Results for films that contain hafnium: surface energy and mean nearest-neighbour distance

Calculations with MACE-MPA-0 in MACE yield the surface energy and mean nearest-neighbour distance of 9 films that contain hafnium, which the table collects.

| crystal | crystal structure | film | surface energy (J/m²) | mean nearest-neighbour distance (Å) |
|---|---|---|---|---|
| CaHfSi2(010) | Amm2 | 10.0 Å | 1.4 | 2.637 |
| HfSi2(100) | Cmcm | 7.3 Å | 2.1 | 2.510 |
| Hf2CN(110) | P4/mmm | 6.8 Å | 1.8 | 2.249 |
| ZrHfTi4N6(100) | C2/m | 9.2 Å | 2.5 | 2.104 |
| HfWN2(11-20) | P-6m2 | 4.4 Å | 1.4 | 2.065 |
| HfMoN2(11-20) | P-6m2 | 4.4 Å | 1.6 | 2.058 |
| ZrHfO4(001) | P2_1/c | 10.8 Å | 1.3 | 2.033 |
| Sr2HfTiO6(100) | I4/m | 5.7 Å | 0.9 | 2.022 |
| HfZn2SnO6(010) | P2_1/c | 5.4 Å | 1.0 | 1.970 |

No crystal here exceeds ZrHfTi4N6(100) in surface energy, and none falls below Sr2HfTiO6(100). Crystals with a larger mean nearest-neighbour distance tend to have a higher surface energy as well, though not without exception. CaHfSi2(010) and ZrHfTi4N6(100) go against this tendency: CaHfSi2(010) has the larger mean nearest-neighbour distance of the two (2.637 Å against 2.104 Å), yet its surface energy, 1.4 J/m², is lower than that of ZrHfTi4N6(100), 2.5 J/m².